In the table, 6 crystals of space group P-6m2 that contain iridium are given with their density and maximum zone-centre phonon frequency without LO shift, which were obtained from PBEsol calculations in the unnamed code.

<table>
<tr><th>crystal</th><th>density (g/cm³)</th><th>max. phonon at Γ, no LO shift (cm⁻¹)</th></tr>
<tr><td>Mn2CoIrGe2</td><td>10.9</td><td>284</td></tr>
<tr><td>Cu6RhIr</td><td>11.7</td><td>264</td></tr>
<tr><td>Ir3Ru3W2</td><td>18.4</td><td>249</td></tr>
<tr><td>CuIr3</td><td>19.6</td><td>245</td></tr>
<tr><td>RhIr3</td><td>20.2</td><td>224</td></tr>
<tr><td>PtIr3</td><td>22.3</td><td>203</td></tr>
</table>

Among the listed crystals, the density is highest for PtIr3, at 22.3 g/cm³, and lowest for Mn2CoIrGe2, at 10.9 g/cm³. When the crystals are sorted by maximum zone-centre phonon frequency without LO shift, they appear in exactly the reverse order of that by density.